### Computed minimum optical phonon frequency, maximum zone-centre phonon frequency without LO shift and volume per atom for a set of crystals of space group P3m1

This data set lists the minimum optical phonon frequency, maximum zone-centre phonon frequency without LO shift and volume per atom of 7 crystals of space group P3m1, all calculated with PBEsol in the unnamed plane-wave code.

```json
[
  {"crystal": "AlGa3Si4Pb4H4", "min. optical phonon at Γ (cm⁻¹)": -33.0, "max. phonon at Γ, no LO shift (cm⁻¹)": 1214.4, "volume per atom (Å³)": 17.88},
  {"crystal": "Cd2HgTe3", "min. optical phonon at Γ (cm⁻¹)": 21.9, "max. phonon at Γ, no LO shift (cm⁻¹)": 149.4, "volume per atom (Å³)": 34.28},
  {"crystal": "AlInSbAs", "min. optical phonon at Γ (cm⁻¹)": 40.5, "max. phonon at Γ, no LO shift (cm⁻¹)": 335.2, "volume per atom (Å³)": 28.59},
  {"crystal": "W3MoN4", "min. optical phonon at Γ (cm⁻¹)": 47.9, "max. phonon at Γ, no LO shift (cm⁻¹)": 741.6, "volume per atom (Å³)": 11.53},
  {"crystal": "Si3Ge5", "min. optical phonon at Γ (cm⁻¹)": 50.8, "max. phonon at Γ, no LO shift (cm⁻¹)": 472.7, "volume per atom (Å³)": 21.62},
  {"crystal": "InAu2Sn", "min. optical phonon at Γ (cm⁻¹)": 66.3, "max. phonon at Γ, no LO shift (cm⁻¹)": 138.0, "volume per atom (Å³)": 23.19},
  {"crystal": "In3NiAg", "min. optical phonon at Γ (cm⁻¹)": 75.0, "max. phonon at Γ, no LO shift (cm⁻¹)": 205.7, "volume per atom (Å³)": 19.46}
]
```

- The volume per atom ranges from 11.53 Å³ for W3MoN4 up to 34.28 Å³ for Cd2HgTe3.
- A larger volume per atom mostly goes together with a lower maximum zone-centre phonon frequency without LO shift in this set, with some exceptions.
- One departure from this trend is AlGa3Si4Pb4H4: its volume per atom of 17.88 Å³ is larger than that of W3MoN4 (11.53 Å³), yet its maximum zone-centre phonon frequency without LO shift, 1214.4 cm⁻¹, is higher than the 741.6 cm⁻¹ of W3MoN4.

In the phonon tables, a negative frequency stands for an imaginary one, and its presence means that the structure is not stable in the form given.